The entries in the table are the electronic permittivity and minimum direct gap of 10 crystals of space group P-6m2 that contain chlorine, computed with PBE in VASP.

```
crystal,electronic relative permittivity,minimum direct gap (eV)
LuBe2N2Cl,6.16,1.7
Cs3BrCl2,2.43,4.4
YBe2N2Cl,6.23,1.7
Tl3Br2Cl,4.41,2.1
CsRbMg2Cl6,2.60,5.0
Tl3BrCl2,4.26,2.2
Rb3BrCl2,2.35,4.2
LaBe2N2Cl,7.33,1.5
Li3BrCl2,3.10,4.6
K3BrCl2,2.36,4.3
```

On the whole, the electronic permittivity is lower where the minimum direct gap is larger. CsRbMg2Cl6 and Rb3BrCl2 go against this trend. CsRbMg2Cl6 has the larger minimum direct gap of the two (5.0 eV against 4.2 eV), yet its electronic permittivity, 2.60, is higher than that of Rb3BrCl2, 2.35. Another case of this kind is Li3BrCl2 compared with K3BrCl2. Although the minimum direct gap of Li3BrCl2 (4.6 eV) is larger than that of K3BrCl2 (4.3 eV), the electronic permittivity of Li3BrCl2 (3.10) is higher than that of K3BrCl2 (2.36).